**Maximum zone-centre phonon frequency without LO shift and mean nearest-neighbour distance for a set of crystals that contain silicon**

For 12 crystals that contain silicon, the maximum zone-centre phonon frequency without LO shift and mean nearest-neighbour distance were calculated with PET-MAD-S 1.6, using UPET. The values are collected below. Mean atomic masses are given for comparison. They follow from the formula and are not an output of the calculations.

\begin{tabular}{lrrr}
\hline
crystal & max. phonon at Γ, no LO shift (cm⁻¹) & mean nearest-neighbour distance (Å) & mean atomic mass (u) \\
\hline
ZrSiO4 (Cmmm) & 861.9 & 1.84 & 31 \\
TaSi4Ge4C (Cm) & 705.8 & 2.21 & 60 \\
W3MoSi8 (Cmmm) & 443.2 & 2.59 & 73 \\
LaIr3Si2 (P6/mmm) & 388.2 & 2.59 & 129 \\
HfSiGe2O8 (Cmm2) & 883.6 & 1.85 & 40 \\
Si3GeSnC3 (Pm) & 893.0 & 1.94 & 39 \\
W3Si5Ge (Imm2) & 450.0 & 2.59 & 85 \\
Ti8Si5Ge3 (P2/m) & 392.7 & 2.60 & 46 \\
Si5Sn3 (P3m1) & 453.6 & 2.45 & 62 \\
ZnSiN2 (P-6m2) & 732.9 & 1.81 & 30 \\
ZrTi3Si3Ge (Pm) & 427.8 & 2.53 & 49 \\
Si4GeC5 (P3m1) & 905.2 & 1.89 & 25 \\
\hline
\end{tabular}

The maximum zone-centre phonon frequency without LO shift ranges from 388.2 cm⁻¹ for LaIr3Si2 up to 905.2 cm⁻¹ for Si4GeC5. As a tendency, the crystals with the higher maximum zone-centre phonon frequencies without LO shift are those with the smaller mean nearest-neighbour distances, with some exceptions. This does not hold for Si3GeSnC3 against ZnSiN2. With 893.0 cm⁻¹ its maximum zone-centre phonon frequency without LO shift is higher than the 732.9 cm⁻¹ of ZnSiN2, but its mean nearest-neighbour distance is larger: 1.94 Å compared with 1.81 Å. A further case is W3Si5Ge compared with ZrTi3Si3Ge. Although W3Si5Ge has the higher maximum zone-centre phonon frequency without LO shift of the two, at 450.0 cm⁻¹ against 427.8 cm⁻¹, it shows the larger mean nearest-neighbour distance, 2.59 Å against 2.53 Å. The mean maximum zone-centre phonon frequency without LO shift is 834.7 cm⁻¹ for the 3 crystals that contain carbon and 559.3 cm⁻¹ for those that do not.